Table of mean nearest-neighbour distance, maximum atomic spin moment and density for crystals of space group Cmcm

Mean nearest-neighbour distance, maximum atomic spin moment and density, calculated with PBE in VASP, for 8 crystals of space group Cmcm. Values are below.

```
crystal    mean nearest-neighbour distance (Å)  max. spin moment of an atom (μB)  density (g/cm³)
VAsO4                                    1.764                              1.83              4.4
Hf3Co2Si3                                2.448                              0.16             10.1
CaIrO3                                   2.090                              0.40              8.0
MnAsO4                                   1.752                              3.64              4.4
MgFe2O4                                  2.001                              3.70              4.8
CePtSi2                                  2.598                              0.35              8.6
Na2FeO4                                  1.865                              1.26              2.8
LaTi2NbO7                                1.978                              0.59              5.3
```

Mean nearest-neighbour distance runs from 1.752 Å for MnAsO4 up to 2.598 Å for CePtSi2. Sorting by mean nearest-neighbour distance roughly sorts by density too. A larger mean nearest-neighbour distance mostly goes with a higher density. Compare Na2FeO4 and MnAsO4. Na2FeO4 has the larger mean nearest-neighbour distance, 1.865 Å against 1.752 Å. But its density is lower, 2.8 g/cm³ against 4.4 g/cm³. Measured volumes are usually slightly smaller than those from PBE. The PBE densities are therefore slightly too low.